### Computed values of change in volume per atom and distance to the site's neighbours for lead-doped crystals

For this report, the change in volume per atom and distance to the site's neighbours of 11 lead-doped crystals were calculated with PBEsol using VASP, and the results are collected in the following table.

| crystal | crystal structure | defect | change in volume (%) | mean distance to neighbours (Å) |
|---|---|---|---|---|
| GaInSb2 | R3m | Pb-doped, cell of 28 atoms | 1.606 | 2.90 |
| Ga4InCu3O8 | Pmm2 | Pb-doped, cell of 32 atoms | 5.540 | 2.22 |
| AlP | I-4m2 | Pb-doped, −2% biaxial strain in the (001) plane, cell of 32 atoms | 1.567 | 2.63 |
| AlGa3P2N2 | P3m1 | Pb-doped, cell of 32 atoms | 3.877 | 2.36 |
| Na2Zn2S3 | P2_1/c | Pb-doped, cell of 28 atoms | 0.630 | 2.94 |
| AlIn2SbAs2 | Imm2 | Pb-doped, cell of 30 atoms | 1.327 | 2.77 |
| AlGaPN | P3m1 | Pb-doped, cell of 32 atoms | 3.866 | 2.42 |
| GaIn2As2P | P3m1 | Pb-doped, cell of 24 atoms | 1.714 | 2.72 |
| GaIn2P3 | P3m1 | Pb-doped, cell of 36 atoms | 2.464 | 2.70 |
| Sr2RuSnO6 | I4/m | Pb-doped, cell of 40 atoms | 2.042 | 2.21 |
| GaIn2AsP2 | P3m1 | Pb-doped, cell of 36 atoms | 1.277 | 2.68 |

At 2.94 Å, the distance to the site's neighbours of Pb-doped Na2Zn2S3 is the largest in the table, whereas Pb-doped Sr2RuSnO6 has the smallest distance to the site's neighbours, with 2.21 Å. Crystals with a larger change in volume per atom tend to have a smaller distance to the site's neighbours, although this is a general tendency and not a strict rule. Pb-doped GaInSb2 does not follow this trend, however: its change in volume per atom is larger than that of Pb-doped GaIn2AsP2 (1.606 % against 1.277 %), yet its distance to the site's neighbours, 2.90 Å, is larger than the 2.68 Å of Pb-doped GaIn2AsP2.